Calculated band gaps of crystals of space group I-4m2 that contain phosphorus

We calculate the band gaps of 6 crystals of space group I-4m2 that contain phosphorus. We use LDA and run the calculations in CP2K. The table below shows the results. PBEsol provides the relaxed structures. The calculations here start from them. The column of mean atomic mass needs no calculation. The formula determines it.

| crystal | band gap (eV) | mean atomic mass (u) |
|---|---|---|
| Al3Ga2In2P7 | 1.475 | 47.6 |
| B3PN2 | 1.272 | 15.2 |
| Al2Ga2InP5 | 1.216 | 46.3 |
| In5AsP2N2 | 0.000 | 73.9 |
| In3SbP2 | 0.000 | 88.0 |
| Ga2InBi2P | 0.000 | 117.2 |

Crystals with a larger band gap mostly have a lower mean atomic mass. An exception is Al3Ga2In2P7 against B3PN2. Its band gap is larger (1.475 eV against 1.272 eV), yet its mean atomic mass is higher (47.6 u against 15.2 u).